**Films that contain caesium: band gap, ionisation energy and electron affinity**

For 9 films that contain caesium the calculated band gap, ionisation energy and electron affinity are given below. The calculations used PBE0@PBE and were run in GPAW. Before these calculations, all structures were relaxed with PBEsol.

\begin{tabular}{lrrrrr}
\hline
crystal & crystal structure & film & band gap (eV) & ionisation energy (eV) & electron affinity (eV) \\
\hline
Cs2S3(100) & Cmc2\_1 & 7.6 Å & 3.561 & 5.30 & 1.7 \\
CsGaSe3(010) & P2\_1/c & 12.8 Å & 3.602 & 5.35 & 1.7 \\
CsBSe3(001) & P2\_1/c & 8.9 Å & 3.433 & 5.59 & 2.2 \\
Cs3I2Br(100) & Cmmm & 15.7 Å & 5.048 & 5.87 & 0.8 \\
CsI(110) & CsCl type & 12.7 Å & 5.158 & 6.03 & 0.9 \\
CsCSN(100) & Pnma & 11.9 Å & 5.941 & 6.68 & 0.7 \\
CsI3(010) & Pnma & 13.6 Å & 3.409 & 6.72 & 3.3 \\
CsK3Tl2Br6(11-20) & – & 7 Å, Tl at the surface & 5.103 & 6.78 & 1.7 \\
CsMgCl3(10-10) & P6\_3/mmc & 18.7 Å & 7.192 & 7.64 & 0.4 \\
\hline
\end{tabular}

There is a tendency for the band gap to go down as the electron affinity goes up, with some exceptions. For CsI(110) and Cs3I2Br(100) the order is different: CsI(110) has the larger electron affinity (0.9 eV versus 0.8 eV), while its band gap (5.158 eV) is larger than that of Cs3I2Br(100) (5.048 eV). CsMgCl3(10-10) has the largest band gap here, at 7.192 eV, and CsI3(010) the smallest, at 3.409 eV.